Calculated densities of states near the Fermi level for crystals that contain copper

I ran PBEsol+D3 calculations in GPAW for 12 crystals that contain copper. The table gives their densities of states near the Fermi level. The structures were not relaxed with the method used here. That step was done with PBE. The mean atomic mass is not a result of the calculations. It follows from the formula.

| crystal | structure | mean atomic mass (u) | DOS within 0.2 eV of the Fermi level (states/eV per atom) |
|---|---|---|---|
| Cu3Sn | P6_3/mmc | 77 | 0.267 |
| AlCu2Ag | Cmmm | 65 | 0.287 |
| Al2Cu | C2/m | 39 | 0.298 |
| Cu2NF | P-4m2 | 40 | 0.334 |
| Mg2CuAsP | P3m1 | 44 | 0.340 |
| Cu3AuSn4 | P2/m | 108 | 0.345 |
| InCuO2 | P4mm | 53 | 0.360 |
| GaCuBTe4 | I-4 | 93 | 0.392 |
| GaCuBSe4 | I-4 | 66 | 0.441 |
| GaCuBS4 | I-4 | 39 | 0.493 |
| Mg3Cu3P4 | P-43m | 39 | 0.528 |
| Cu2AuAsTe4 | P-42m | 114 | 0.570 |

Knowing the mean atomic mass of a crystal here tells you little about its density of states near the Fermi level. Similar mean atomic mass doesn't mean similar density of states near the Fermi level here. AlCu2Ag and GaCuBSe4 have 65 u and 66 u for the first, and 0.287 states/eV per atom and 0.441 states/eV per atom for the second.